# Crystals of space group F-43m and their calculated Fermi velocity and density of states near the Fermi level

Calculated Fermi velocity and density of states near the Fermi level for 9 crystals of space group F-43m are given in the table. The calculations used PBE as implemented in CP2K 2026.2. The geometries used here come from an earlier relaxation with PBEsol. Unlike the other columns, the mean atomic mass is taken from the formula rather than from any calculation.

```
crystal,mean atomic mass (u),mean Fermi velocity (×10⁵ m/s),DOS within 0.2 eV of the Fermi level (states/eV per atom)
TiNiRuW,97.87,2.2,1.1
MnGaAgPt,106.90,6.9,0.4
InNiCuSn,88.94,7.1,0.5
NiCuPdSn,86.84,7.1,0.5
Li2PdSb,60.52,8.2,0.3
Li2GaIr,68.96,8.4,0.3
Li2InPd,58.78,9.0,0.4
MgZnAgGe,67.55,9.9,0.5
Li2AuSn,82.39,10.6,0.2
```

TiNiRuW shows the lowest Fermi velocity (2.2 ×10⁵ m/s), and Li2AuSn the highest (10.6 ×10⁵ m/s). Crystals with a higher mean atomic mass tend to have a lower Fermi velocity, although the trend is not strict. One departure from the trend: Li2AuSn has a higher mean atomic mass than Li2PdSb (82.39 u versus 60.52 u), while its Fermi velocity is higher (10.6 ×10⁵ m/s versus 8.2 ×10⁵ m/s).